### Crystals of space group Fm-3m that contain silicon: calculated volume per atom and formation energy

The table below lists the volume per atom and formation energy of 11 crystals of space group Fm-3m that contain silicon, calculated with PBE in VASP. The mean atomic mass depends only on the formula, so it is not a result of the calculations. Some of the crystals considered here exist only on paper, and calculations like these do not show which of them can be made.

```
crystal        mean atomic mass (u)  volume per atom (Å³)  formation energy (eV/atom)
Hf6Ni16Si7                    76.09                  12.8                      -0.781
Ti6Co8Ni8Si7                  49.13                  11.9                      -0.655
Nb6Fe8Ni8Si7                  57.60                  12.3                      -0.500
Nb6Fe16Si7                    56.81                  12.2                      -0.441
Ni16W6Si7                     77.20                  11.9                      -0.378
Mn3Ni12Pt8Si6                 89.60                  13.5                      -0.364
Cr6Ni16Si7                    49.92                  11.5                      -0.317
Ga6Fe8Ni8Si7                  52.80                  12.2                      -0.276
TiV2Co20Si6                   51.62                  11.5                      -0.244
Ti2Fe12Ni9Si6                 50.44                  12.1                      -0.204
Ni12Pd8W3Si6                  78.47                  13.2                      -0.203
```

Sorting the table by mean atomic mass shows the volume per atom mostly increasing along with it. Compare Ni16W6Si7 and Nb6Fe16Si7. The mean atomic mass of Ni16W6Si7 (77.20 u) is higher than that of Nb6Fe16Si7 (56.81 u), but the volume per atom of Ni16W6Si7 (11.9 Å³) is smaller than that of Nb6Fe16Si7 (12.2 Å³). TiV2Co20Si6 and Ti6Co8Ni8Si7 also go against the tendency: TiV2Co20Si6 has the higher mean atomic mass (51.62 u against 49.13 u), yet its volume per atom is smaller than that of Ti6Co8Ni8Si7 (11.5 Å³ against 11.9 Å³).